The table below lists the minimum direct gap and ionisation energy of 8 films with (11-20) faces, calculated with WC in SIESTA 5.4.2. All structures were first relaxed with PBE, and the properties were then calculated on those geometries.

```
crystal             crystal structure    film  minimum direct gap (eV)  ionisation energy (eV)
AlGa2P3(11-20)                   P3m1   7.8 Å                      1.5                     5.4
Ga2InAs3(11-20)                  P3m1   6.3 Å                      0.8                     5.0
CaBe2CS(11-20)                   P3m1   5.1 Å                      1.3                     3.1
Al2Ga3P5(11-20)                   R3m   3.9 Å                      2.2                     5.6
LiNbO3(11-20)                     R3c   7.8 Å                      2.9                     7.1
Sn2Pb3SeS4(11-20)                 R3m   6.4 Å                      0.7                     4.4
Al2In3As2P3(11-20)                R3m   4.1 Å                      2.0                     5.4
Li2TaNbO6(11-20)                  R-3  10.4 Å                      3.1                     6.8
```

The ionisation energy ranges from 3.1 eV for CaBe2CS(11-20) to 7.1 eV for LiNbO3(11-20). Crystals with a higher ionisation energy tend to have a larger minimum direct gap as well, though the trend is not strict. Not every pair follows it, however. For Ga2InAs3(11-20) the ionisation energy is 5.0 eV and for CaBe2CS(11-20) it is 3.1 eV, so Ga2InAs3(11-20) has the higher ionisation energy, but its minimum direct gap of 0.8 eV is smaller than the 1.3 eV found for CaBe2CS(11-20).